### Calculated densities of states near the Fermi level of crystals of space group P-6m2

For 10 crystals of space group P-6m2, I calculated the densities of states near the Fermi level with LDA in GPAW. The results are in the table below. The calculations used crystal structures that had previously been relaxed with r2SCAN. Unlike the other columns, the mean atomic mass is taken from the formula rather than from the calculations.

| crystal | mean atomic mass (u) | DOS within 0.2 eV of the Fermi level (states/eV per atom) |
|---|---|---|
| InCu3AgBi | 104 | 0.3 |
| Na2SnPbO4 | 54 | 0.1 |
| HfIn2CdO6 | 62 | 0.1 |
| ZrBeB | 37 | 0.4 |
| HfVN2 | 64 | 0.6 |
| VWC2 | 65 | 0.5 |
| Ti4AlCoN2 | 38 | 0.7 |
| Ga5Hg | 92 | 0.4 |
| Mg2Cd3Ag3 | 89 | 0.3 |
| ZnGa2GeO6 | 37 | 0.1 |

Across these crystals, the mean atomic mass and the density of states near the Fermi level vary without any clear relation to each other. The 3 crystals that contain oxygen have a mean density of states near the Fermi level of 0.1 states/eV per atom, the others one of 0.5 states/eV per atom.